Calculated volume per atom, minimum direct gap and formation energy of crystals of space group P-3m1

I calculated the volume per atom, minimum direct gap and formation energy of 13 crystals of space group P-3m1 with LDA, using CP2K, and the values are collected below. Some of these crystals exist only on paper, and calculations like these do not tell whether all of them can be made.

| crystal | volume per atom (Å³) | minimum direct gap (eV) | formation energy (eV/atom) |
|---|---|---|---|
| In2Ge2O5 | 12.966 | 0.294 | −1.24 |
| Al2Cd2Se5 | 23.613 | 0.299 | −0.65 |
| GeBi4Te7 | 31.793 | 0.306 | −0.18 |
| GaInSe2 | 26.023 | 0.341 | −0.50 |
| Ga2InN3 | 10.319 | 1.167 | −0.19 |
| Ga3InCu4O8 | 11.382 | 1.209 | −1.43 |
| Na2AlGaO4 | 11.393 | 1.487 | −2.13 |
| CdGe2I6 | 33.902 | 1.945 | −0.77 |
| Al2SeS | 22.364 | 2.253 | −0.84 |
| AlGaCu2O4 | 10.175 | 2.296 | −1.93 |
| AlGaAg2O4 | 11.176 | 2.340 | −1.84 |
| Mg3Se2S | 19.173 | 2.441 | −1.31 |
| Cs2ZrF6 | 17.818 | 7.035 | −3.64 |

Cs2ZrF6 has the largest minimum direct gap in the table (7.035 eV), and In2Ge2O5 has the smallest minimum direct gap (0.294 eV). Broadly, the formation energy falls as the minimum direct gap rises across the table, though not in every case. One exception is Ga2InN3: its minimum direct gap is larger than that of In2Ge2O5 (1.167 eV against 0.294 eV), yet its formation energy is higher (−0.19 eV/atom against −1.24 eV/atom). I also see the tendency broken for Mg3Se2S against Na2AlGaO4. With 2.441 eV, Mg3Se2S has a larger minimum direct gap than Na2AlGaO4 (1.487 eV), while its formation energy (−1.31 eV/atom) is higher than that of Na2AlGaO4 (−2.13 eV/atom).